# Defect formation energy, maximum shift of a host atom and outward shift of the neighbours in point defects in crystals that contain antimony, calculated values

The table lists 13 point defects in crystals that contain antimony. For each crystal it gives the defect formation energy, maximum shift of a host atom and outward shift of the neighbours. All values were calculated with MACE-MPA-0+D3(BJ) in MACE 0.3.16.

| crystal | crystal structure | defect | defect formation energy (eV) | max. shift of a host atom (Å) | mean outward shift of neighbours (Å) |
|---|---|---|---|---|---|
| Al5SbAs3P | Cm | Al vacancy (next to 1 As, 2 P and 1 Sb), cell of 29 atoms | 2.73 | 0.83 | -0.28 |
| In5SbP4 | I-4 | In vacancy (next to 4 P), cell of 29 atoms | 2.73 | 0.25 | -0.24 |
| Ga4SbAs2P | Pmm2 | As vacancy (site 2 of 2), cell of 31 atoms | 2.39 | 0.69 | -0.54 |
| Al3In2SbAs4 | R3m | As vacancy (site 3 of 4), cell of 29 atoms | 1.97 | 0.55 | -0.50 |
| Al3Sb2As | Imm2 | Al vacancy (next to 2 As and 2 Sb), cell of 29 atoms | 1.95 | 0.36 | -0.25 |
| In5Sb2P3 | Cm | Sb vacancy (site 2 of 2), cell of 29 atoms | 1.24 | 0.81 | -0.62 |
| BiSbTe2Se | R3m | Sb vacancy (next to 3 Se and 3 Te), cell of 29 atoms | 1.23 | 0.19 | 0.07 |
| In3SbAs2 | P3m1 | In-on-Sb antisite, cell of 24 atoms | 0.96 | 0.10 | -0.04 |
| Sb2Te2O | C2/m | Sb-on-Te antisite (site 2 of 2), cell of 30 atoms | 0.79 | 0.13 | -0.09 |
| BiSb5Te9 | Cm | Sb-on-Te antisite (site 9 of 9), cell of 30 atoms | 0.68 | 0.07 | -0.06 |
| Sb2Se3 | Pnma | Se-on-Sb antisite (6-fold site), cell of 40 atoms | 0.47 | 0.60 | 0.06 |
| Ga3In3Sb2As4 | Cm | In-on-Ga antisite (next to 3 As and 1 Sb), cell of 24 atoms | 0.15 | 0.14 | 0.12 |
| In2BiSb | R3m | Sb-on-Bi antisite, +0.8% biaxial strain in the (0001) plane, cell of 28 atoms | -0.30 | 0.07 | -0.06 |

- Crystals with a higher defect formation energy mostly have a larger maximum shift of a host atom as well. This is a tendency, not a strict rule.
- An exception: the In vacancy in In5SbP4 has a defect formation energy of 2.73 eV, above the 1.24 eV of the Sb vacancy in In5Sb2P3. Its maximum shift of a host atom, 0.25 Å, is smaller than the 0.81 Å of the Sb vacancy in In5Sb2P3.
- The defect formation energy hardly differs between the Sb vacancy in In5Sb2P3 and the Sb vacancy in BiSbTe2Se. It is 1.24 eV and 1.23 eV. The maximum shift of a host atom is clearly different, at 0.81 Å and 0.19 Å.
- Split the table by whether the crystals contain phosphorus. The 4 that do have a mean maximum shift of a host atom of 0.65 Å. The rest have 0.25 Å.

Each defect is neutral. Its energy assumes that atoms come from or go to the pure elements.